## Calculated mean nearest-neighbour distance and minimum direct gap of crystals that contain molybdenum

Below are calculated mean nearest-neighbour distance and minimum direct gap for 18 crystals that contain molybdenum. The values come from r2SCAN+D3(BJ)-ATM calculations run in the unnamed code. The mean atomic mass follows directly from the composition and is not a calculated quantity.

| crystal | structure | mean nearest-neighbour distance (Å) | minimum direct gap (eV) | mean atomic mass (u) |
|---|---|---|---|---|
| CdMoTeO6 | P-42_1m | 1.86 | 3.588 | 48 |
| Ta2Mo2O11 | R-3m | 1.80 | 3.116 | 49 |
| MoS2 | R3m | 2.40 | 1.792 | 53 |
| MoS2 | P6_3/mmc | 2.40 | 1.740 | 53 |
| WMoSeS3 | P3m1 | 2.43 | 1.645 | 76 |
| WMo3S8 | Cm | 2.40 | 1.638 | 61 |
| MoSeS | P6_3mc | 2.45 | 1.621 | 69 |
| WMoS4 | P-6m2 | 2.40 | 1.574 | 68 |
| MoSeS | Pnma | 2.44 | 1.527 | 69 |
| WMoO4 | P-6m2 | 2.03 | 1.476 | 57 |
| WMoSe4 | Pmmn | 2.53 | 1.372 | 99 |
| WMoSe4 | P-6m2 | 2.53 | 1.346 | 99 |
| MoTeSe | Pnma | 2.59 | 1.174 | 101 |
| WMoSe2S2 | P-6m2 | 2.47 | 1.149 | 84 |
| NbReMoS6 | Cm | 2.40 | 1.128 | 63 |
| Mo4Te3Se5 | Pm | 2.58 | 1.067 | 97 |
| MoSeS | P-6m2 | 2.47 | 0.823 | 69 |
| MoPBr | P6_3mc | 2.50 | 0.609 | 69 |

A larger mean nearest-neighbour distance mostly goes with a higher mean atomic mass. MoSeS (P-6m2) and WMoSeS3 do not follow this: MoSeS (P-6m2) has the larger mean nearest-neighbour distance (2.47 Å against 2.43 Å), but its mean atomic mass is lower (69 u against 76 u). The mean nearest-neighbour distance ranges from 1.80 Å for Ta2Mo2O11 to 2.59 Å for MoTeSe.